## Mean nearest-neighbour distance and effective electron mass of crystals that contain titanium

The table below lists the mean nearest-neighbour distance and effective electron mass of 9 crystals that contain titanium, calculated with RPBE in VASP.

```
crystal     structure  mean nearest-neighbour distance (Å)  electron mass (mₑ)
SrTi2PbO6       Fm-3m                               2.1586                0.65
Ti2N2O         Cmc2_1                               1.8722                0.97
BaTiAl2O6       I-42m                               1.9832                1.65
ZrHfTiGeO8        I-4                               1.8988                2.83
HfTiGe2O8        Immm                               1.9594                0.44
TiAl2PbO6       I-42m                               1.9928                1.64
SrMgTi2O6       Fm-3m                               2.1253                0.61
SrTiAl2O6       I-42m                               1.9895                1.50
CaTiAl2O6       I-42m                               1.9613                1.42
```

The mean nearest-neighbour distance was largest for SrTi2PbO6 (2.1586 Å) and smallest for Ti2N2O (1.8722 Å). Across these crystals, the effective electron mass gave no useful indication of the mean nearest-neighbour distance.